**Results for crystals that contain bismuth: maximum zone-centre phonon frequency without LO shift, density, formation energy and mean nearest-neighbour distance**

For 8 crystals that contain bismuth, the table gives the maximum zone-centre phonon frequency without LO shift, density, formation energy and mean nearest-neighbour distance calculated with PET-OMAD-S in UPET.

```
crystal                max. phonon at Γ, no LO shift (cm⁻¹)  density (g/cm³)  formation energy (eV/atom)  mean nearest-neighbour distance (Å)
GaTl5Bi6 (I4/mmm)                                      85.5            11.28                      0.0534                                 3.32
Ag3AuBi3Sb (Pmm2)                                     130.7            10.85                      0.0650                                 2.94
MgAgBi (half-Heusler)                                 157.8             7.76                     -0.1525                                 2.87
ScBi (rock salt)                                      194.1             8.06                     -0.7424                                 2.97
InBiS (P3m1)                                          252.9             7.88                     -0.1970                                 2.91
AlGaBiAs (Pmm2)                                       314.9             5.84                     -0.0845                                 2.55
Nb2BiPS4 (P-3m1)                                      413.7             5.90                     -0.7637                                 2.47
Bi2Sb2P3Cl3 (Cm)                                      426.9             5.08                     -0.0486                                 2.53
```

The highest density in the table belongs to GaTl5Bi6 (11.28 g/cm³), the lowest to Bi2Sb2P3Cl3 (5.08 g/cm³). Crystals with a higher density mostly have a lower maximum zone-centre phonon frequency without LO shift. Against the tendency, ScBi has a higher density than MgAgBi (8.06 g/cm³ against 7.76 g/cm³) and still a maximum zone-centre phonon frequency without LO shift that is higher, 194.1 cm⁻¹ against 157.8 cm⁻¹.